**Table of formation energy and mean nearest-neighbour distance for crystals of space group P3m1**

The values in the table are computed ones: the formation energy and mean nearest-neighbour distance of 6 crystals of space group P3m1, from PBE runs in GPAW.

```
crystal      formation energy (eV/atom)  mean nearest-neighbour distance (Å)
ZrHfSnO6                         -2.713                                 2.20
Ti3Al2Mo3C4                      -0.496                                 2.23
MgSnN2                           -0.220                                 2.06
CoPd3Te2S2                       -0.172                                 2.58
Cu7Ag2Sn2Bi                       0.122                                 2.69
Si4Ge5Pb2C                        0.424                                 2.38
```

Sorted from the highest formation energy to the lowest formation energy, the list starts with Si4Ge5Pb2C at 0.424 eV/atom and ends with ZrHfSnO6 at -2.713 eV/atom. There is a tendency in the table: a higher formation energy mostly comes with a larger mean nearest-neighbour distance. An example that breaks the trend is MgSnN2, which has a higher formation energy than ZrHfSnO6 (-0.220 eV/atom and -2.713 eV/atom) but a mean nearest-neighbour distance that is smaller (2.06 Å and 2.20 Å).